**Volume per atom and formation energy of crystals that contain molybdenum**

The table listed the volume per atom and formation energy of 19 crystals that contain molybdenum, calculated with PBE+D3(BJ) in the unnamed plane-wave code.

```
crystal      structure  volume per atom (Å³)  formation energy (eV/atom)
V2Mo2O11          R-3m                 14.09                     −1.9953
VWMo2S8             Cm                 17.03                     −0.9946
ReMo3S8           Pmm2                 17.19                     −0.8674
WMoS4            P-6m2                 17.37                     −0.9884
TaMo3S8           Pmm2                 17.58                     −1.0500
Re2Mo2Se3S5         Cm                 17.90                     −0.5990
TaMo3Se2S6          Pm                 18.21                     −0.9596
MoPBr           P6_3mc                 18.27                     −0.3125
W2MoSe2S4           Cm                 18.28                     −0.8430
NbW2MoSe4S4      P-6m2                 18.81                     −0.8223
W3MoSe6S2         P3m1                 19.17                     −0.6841
Mo4Se7S             Pm                 19.44                     −0.7203
MoSnS4           P-6m2                 19.47                     −0.5286
NbMoSe3S          P3m1                 19.77                     −0.8191
Mo2TeSe2S         P3m1                 20.09                     −0.6319
PtMoSe4          P-6m2                 20.09                     −0.2583
MoTeS           P6_3mc                 20.30                     −0.5986
MoTeS              R3m                 20.38                     −0.5942
NbW2MoTe8           Pm                 24.54                     −0.2141
```

The crystals with the higher formation energy generally also had the larger volume per atom. An exception was MoPBr: its formation energy of −0.3125 eV/atom was higher than the −0.8191 eV/atom of NbMoSe3S, yet its volume per atom, 18.27 Å³, was smaller than that of NbMoSe3S, 19.77 Å³. Re2Mo2Se3S5 and NbW2MoSe4S4 likewise did not follow the tendency: with −0.5990 eV/atom against −0.8223 eV/atom, Re2Mo2Se3S5 had the higher formation energy, while its volume per atom was smaller, at 17.90 Å³ against 18.81 Å³ for NbW2MoSe4S4. NbW2MoTe8 showed the highest formation energy in the table (−0.2141 eV/atom), while the lowest formation energy, −1.9953 eV/atom, was found for V2Mo2O11.